We calculated the net spin moment per atom and band gap of 14 crystals that contain oxygen with LDA+U, using VASP 6.6.1, and collect the results in the table below. Prior to these calculations, the crystal structures were relaxed with r2SCAN. Unlike the other columns, the mean atomic mass does not result from the calculations and is obtained from the formula alone.

| crystal | structure | mean atomic mass (u) | net moment per atom (μB) | band gap (eV) |
|---|---|---|---|---|
| CaMnO3 | cubic perovskite | 28.6 | 0.00 | 0.59 |
| MnRh2O4 | spinel | 46.4 | 0.00 | 0.75 |
| Sr2TiRuO6 | P4/mmm | 42.0 | 0.02 | 0.00 |
| Hf2TiVO8 | Cm | 48.6 | 0.08 | 2.23 |
| TiVPb2O6 | P4/mmm | 60.9 | 0.10 | 0.00 |
| V2WMoO10 | P-4 | 38.7 | 0.14 | 1.45 |
| HfVO4 | P-42_1m | 48.9 | 0.17 | 0.60 |
| Sr2WMoO6 | Fm-3m | 55.1 | 0.20 | 0.00 |
| SrCaRu2O6 | Imm2 | 42.6 | 0.21 | 0.00 |
| Nb3VO8 | Cmmm | 38.1 | 0.26 | 0.00 |
| La2NiO4 | I4/mmm | 57.2 | 0.29 | 0.58 |
| Sr2CoWO6 | Fm-3m | 51.4 | 0.30 | 0.00 |
| NbCrO4 | I-4m2 | 34.8 | 0.50 | 0.74 |
| Na4FeO3 | Cc | 24.5 | 0.50 | 1.11 |

Across the crystals listed, the band gap gives no reliable indication of the net spin moment per atom. Averaged over the 3 crystals that contain titanium, the net spin moment per atom is 0.07 μB, against 0.23 μB for the others.